## Crystals of four elements compared by formation energy and volume per atom

Using the unnamed code and r2SCAN+rVV10, I worked out the formation energy and volume per atom of 9 crystals of four elements. The results are gathered in the table.

```
crystal             formation energy (eV/atom)  volume per atom (Å³)
Li4HfCO6 (C2)                          −2.3776                  10.5
LaGaIn2O6 (R3)                         −2.3897                  12.5
Li2Pd3SO8 (R-3m)                       −0.9406                  10.8
Sb4TeSO4 (Cmmm)                        −0.8737                  17.2
TiSnPb2O6 (Fm-3m)                      −2.1132                  12.7
AlGaBN3 (P3m1)                         −0.9223                   9.2
CaHfAl2O6 (P4/mmm)                     −3.2641                   9.6
Ba2ZrTiO6 (Fm-3m)                      −3.5835                  13.6
Al3NiIrRu (P4mm)                       −0.8356                  12.7
```

If I sort the table by formation energy, Al3NiIrRu comes out on top at −0.8356 eV/atom and Ba2ZrTiO6 at the bottom at −3.5835 eV/atom. Knowing the volume per atom of a crystal in this table does not help much in guessing its formation energy. The volume per atom barely separates LaGaIn2O6 (12.5 Å³) from Al3NiIrRu (12.7 Å³). The formation energy does, at −2.3897 eV/atom against −0.8356 eV/atom.